For 7 films that contain aluminium, the ionisation energy, band gap and mean nearest-neighbour distance given here were obtained from LDA calculations carried out with GPAW.

```
crystal          crystal structure    film  ionisation energy (eV)  band gap (eV)  mean nearest-neighbour distance (Å)
Al2SbAs(11-20)                 R3m  18.7 Å                   5.052            0.5                                 2.49
AlIn3As4(010)                   Cm  10.5 Å                   5.168            0.7                                 2.51
AlGa4As5(010)                   Cm   8.0 Å                   5.243            0.9                                 2.42
Ga3AlAs4(010)                   Cm   9.9 Å                   5.397            1.3                                 2.42
GaAlAs2(010)                    Cm   9.9 Å                   5.484            1.3                                 2.42
Al2In2As3P(010)                 Cm   4.1 Å                   5.641            1.7                                 2.40
AlInAsP(11-20)                 R3m   4.0 Å                   5.728            1.8                                 2.37
```

The band gap and the mean nearest-neighbour distance tend to move in opposite directions: where the band gap is larger, the mean nearest-neighbour distance is mostly smaller. The tendency does not hold for every pair. AlIn3As4(010) has the larger band gap (0.7 eV against 0.5 eV for Al2SbAs(11-20)), yet its mean nearest-neighbour distance of 2.51 Å is larger than that of Al2SbAs(11-20), at 2.49 Å. The mean nearest-neighbour distance is largest for AlIn3As4(010), at 2.51 Å, and smallest for AlInAsP(11-20), at 2.37 Å.